### Calculated volume per atom and density of elemental crystals

For 13 elemental crystals we ran PBEsol+D3 calculations in GPAW. The table shows the resulting volume per atom and density.

\begin{tabular}{lrrr}
\hline
crystal & structure & volume per atom (Å³) & density (g/cm³) \\
\hline
Pt & fcc & 14.6 & 22.2 \\
Hf & P6/mmm & 20.9 & 14.2 \\
Rh & fcc & 13.3 & 12.9 \\
Cu & fcc & 11.0 & 9.6 \\
Fe & bcc & 10.7 & 8.7 \\
Zn & fcc & 13.5 & 8.1 \\
In & fcc & 24.7 & 7.7 \\
Sn & I4\_1/amd & 26.3 & 7.5 \\
Ga & Cmcm & 19.6 & 5.9 \\
Ti & fcc & 15.9 & 5.0 \\
Sr & fcc & 51.2 & 2.8 \\
Al & fcc & 15.9 & 2.8 \\
C & C2/m & 8.4 & 2.4 \\
\hline
\end{tabular}

Pt comes out on top in density, at 22.2 g/cm³, while C sits at the bottom with 2.4 g/cm³. Sorting by volume per atom does not bring any clear order into density for this set. To get the density, divide the mean atomic mass by the volume per atom. If the mass is in u and the volume in Å³, a factor of 1.6605 converts the result to g/cm³.